Density, mean nearest-neighbour distance and formation energy of crystals of space group R32

Listed below are the density, mean nearest-neighbour distance and formation energy of 11 crystals of space group R32, as calculated with PBEsol in VASP.

\begin{tabular}{lrrr}
\hline
crystal & density (g/cm³) & mean nearest-neighbour distance (Å) & formation energy (eV/atom) \\
\hline
Ta2MoN3 & 13.3 & 2.19 & -1.089 \\
PtRh5B6 & 10.6 & 2.08 & -0.355 \\
HfHgO3 & 9.6 & 2.09 & -2.207 \\
SrHf3O6 & 9.4 & 2.08 & -3.100 \\
HfCdO3 & 8.7 & 2.10 & -2.571 \\
Mo3As2P & 8.5 & 2.49 & -0.427 \\
HfZnO3 & 8.4 & 2.02 & -2.688 \\
Lu2Mg & 7.9 & 3.31 & 0.068 \\
NaLiTa2O6 & 7.2 & 2.02 & -2.733 \\
SrSc2NbO6 & 4.8 & 2.00 & -2.983 \\
Al3GaO6 & 4.6 & 1.87 & -2.845 \\
\hline
\end{tabular}

- Of all entries, Lu2Mg has the highest formation energy (0.068 eV/atom) and SrHf3O6 the lowest (-3.100 eV/atom).
- Sorting by mean nearest-neighbour distance brings out a trend: the formation energy is mostly higher where the mean nearest-neighbour distance is larger, even if not in every case.
- Against this tendency, HfCdO3 has a larger mean nearest-neighbour distance than PtRh5B6 (2.10 Å against 2.08 Å) but a lower formation energy (-2.571 eV/atom against -0.355 eV/atom).